### Densities of crystals of space group R3m that contain selenium

We calculated the densities of 10 crystals of space group R3m that contain selenium. The method was PBEsol. The calculations ran in VASP. Unlike the other values, the mean atomic mass is fixed by the formula.

| crystal | mean atomic mass (u) | density (g/cm³) |
|---|---|---|
| MgSeO | 39.76 | 4.1 |
| TaCu3TeSe3 | 92.01 | 6.7 |
| MnCd4Se5 | 89.94 | 5.4 |
| CuGeSbSe | 84.23 | 5.8 |
| ZrHf2GeSe8 | 96.05 | 7.4 |
| Cd2Pb3SeS4 | 105.36 | 7.4 |
| Al3AsSe3 | 56.11 | 4.2 |
| BeCdSeS | 58.11 | 4.7 |
| CuGeAsSe | 72.52 | 5.6 |
| ZnCd4Se2S3 | 76.91 | 5.1 |

Crystals with a higher mean atomic mass mostly have a higher density as well. Compare MnCd4Se5 with CuGeSbSe. MnCd4Se5 has a mean atomic mass of 89.94 u, CuGeSbSe one of 84.23 u. Still, MnCd4Se5 has a lower density, with 5.4 g/cm³ against 5.8 g/cm³. Compare MnCd4Se5 with CuGeSbSe. MnCd4Se5 has the heavier atoms. But its volume per atom is 27.48 Å³, while that of CuGeSbSe is 23.98 Å³. Because density is mass over volume, the larger volume makes MnCd4Se5 the less dense crystal.